# A survey of density, maximum zone-centre phonon frequency without LO shift and volume per atom in crystals that contain indium

This table gathers the density, maximum zone-centre phonon frequency without LO shift and volume per atom of 8 crystals that contain indium, all computed at the vdW-DF3-opt2 level with Quantum ESPRESSO 7.5.

```json
[
  {"crystal": "InAg3 (Cu3Au type)", "density (g/cm³)": 9.9, "max. phonon at Γ, no LO shift (cm⁻¹)": 150.8, "volume per atom (Å³)": 18.3},
  {"crystal": "InNiSb (half-Heusler)", "density (g/cm³)": 8.1, "max. phonon at Γ, no LO shift (cm⁻¹)": 153.0, "volume per atom (Å³)": 20.3},
  {"crystal": "InSe (P-6m2)", "density (g/cm³)": 5.4, "max. phonon at Γ, no LO shift (cm⁻¹)": 218.9, "volume per atom (Å³)": 29.6},
  {"crystal": "InNi2Cu (P4/mmm)", "density (g/cm³)": 9.5, "max. phonon at Γ, no LO shift (cm⁻¹)": 244.0, "volume per atom (Å³)": 13.0},
  {"crystal": "GaInSe3 (P6_3/mmc)", "density (g/cm³)": 5.6, "max. phonon at Γ, no LO shift (cm⁻¹)": 254.6, "volume per atom (Å³)": 25.0},
  {"crystal": "GaInS3 (P6_3/mmc)", "density (g/cm³)": 4.4, "max. phonon at Γ, no LO shift (cm⁻¹)": 361.0, "volume per atom (Å³)": 21.4},
  {"crystal": "LiInSeS (I2_12_12_1)", "density (g/cm³)": 4.0, "max. phonon at Γ, no LO shift (cm⁻¹)": 370.0, "volume per atom (Å³)": 24.3},
  {"crystal": "Sc3InO (Pm-3m)", "density (g/cm³)": 5.2, "max. phonon at Γ, no LO shift (cm⁻¹)": 467.4, "volume per atom (Å³)": 17.1}
]
```

Crystals with a higher maximum zone-centre phonon frequency without LO shift tend, on the whole, to have a lower density. The trend fails for InNi2Cu against InNiSb: InNi2Cu leads in maximum zone-centre phonon frequency without LO shift (244.0 cm⁻¹ against 153.0 cm⁻¹), but its density is higher (9.5 g/cm³ against 8.1 g/cm³). Among these crystals, InAg3 has the highest density, at 9.9 g/cm³, and LiInSeS the lowest, at 4.0 g/cm³. The 3 crystals that contain selenium have a mean density of 5.0 g/cm³, the others one of 7.4 g/cm³.